**Results for crystals that contain yttrium: mean nearest-neighbour distance and maximum zone-centre phonon frequency without LO shift**

This table covers 13 crystals that contain yttrium. For each of them it gives the mean nearest-neighbour distance and maximum zone-centre phonon frequency without LO shift. The values come from PBEsol calculations run in VASP.

| crystal | structure | mean nearest-neighbour distance (Å) | max. phonon at Γ, no LO shift (cm⁻¹) |
|---|---|---|---|
| LaYSi2O7 | C2 | 1.7577 | 993.7 |
| YTiO3 | cubic perovskite | 2.0800 | 713.4 |
| YSc2Al3N6 | C2/m | 2.0495 | 709.9 |
| YF3 | R-3c | 2.1656 | 589.0 |
| YSc2In3N6 | C2/m | 2.2622 | 552.7 |
| YFeNiSi2 | I-4m2 | 2.4104 | 416.3 |
| RbYTeO | Pmm2 | 2.5373 | 392.6 |
| YSi | Cmcm | 2.7035 | 350.2 |
| Y2CdSe4 | P3m1 | 2.6486 | 314.1 |
| Y4As2Se3 | P-6m2 | 2.8028 | 246.4 |
| Y4As2Te3 | P-6m2 | 2.9671 | 216.5 |
| YGe | Cmcm | 2.7944 | 211.9 |
| YPb2 | P6/mmm | 3.2169 | 97.0 |

Where the maximum zone-centre phonon frequency without LO shift is higher, the mean nearest-neighbour distance is mostly smaller. YTiO3 and YSc2Al3N6 go against this tendency. YTiO3 has the higher maximum zone-centre phonon frequency without LO shift, 713.4 cm⁻¹ against 709.9 cm⁻¹. Yet its mean nearest-neighbour distance is larger, 2.0800 Å against 2.0495 Å. Sorted by maximum zone-centre phonon frequency without LO shift, the table starts with YPb2 at 97.0 cm⁻¹. It ends with LaYSi2O7 at 993.7 cm⁻¹. Taken together, the 3 crystals that contain oxygen average 699.9 cm⁻¹ in maximum zone-centre phonon frequency without LO shift. The remaining crystals average 370.4 cm⁻¹.